So what we're looking at is maximum atomic spin moment, degree of spin polarisation near the Fermi level and density of states near the Fermi level for 7 crystals that contain aluminium, all calculated with AM05 in SIESTA. Just so it's clear, the relaxation of the structures was done earlier, with r2SCAN.

| crystal | structure | max. spin moment of an atom (μB) | degree of spin polarisation (%) | DOS within 0.2 eV of the Fermi level (states/eV per atom) |
|---|---|---|---|---|
| LaAl2FeO6 | P4/mmm | 3.91 | 86 | 0.120 |
| AlRuBi2O6 | R-3m | 0.75 | 81 | 0.339 |
| Al2FeCo4Mo | R-3m | 2.81 | 0 | 0.754 |
| TaAlCo6 | P-6m2 | 1.03 | 58 | 1.328 |
| LaTiAl2O6 | P4/mmm | 1.04 | 100 | 0.280 |
| Al2FeCo4W | R-3m | 2.82 | 29 | 0.957 |
| CrAl2FeCo4 | R-3m | 2.75 | 92 | 0.639 |

Now compare degree of spin polarisation near the Fermi level with density of states near the Fermi level: crystals with a higher degree of spin polarisation near the Fermi level mostly have a lower density of states near the Fermi level. If you compare TaAlCo6 with Al2FeCo4Mo, it goes against the trend. TaAlCo6 has the higher degree of spin polarisation near the Fermi level (58 % against 0 %), and still its density of states near the Fermi level (1.328 states/eV per atom) is higher than that of Al2FeCo4Mo (0.754 states/eV per atom).

The 3 crystals that contain oxygen have a mean degree of spin polarisation near the Fermi level of 89 %, and the rest have one of 45 %. For degree of spin polarisation near the Fermi level, the two ends are LaTiAl2O6 at 100 % and Al2FeCo4Mo at 0 %.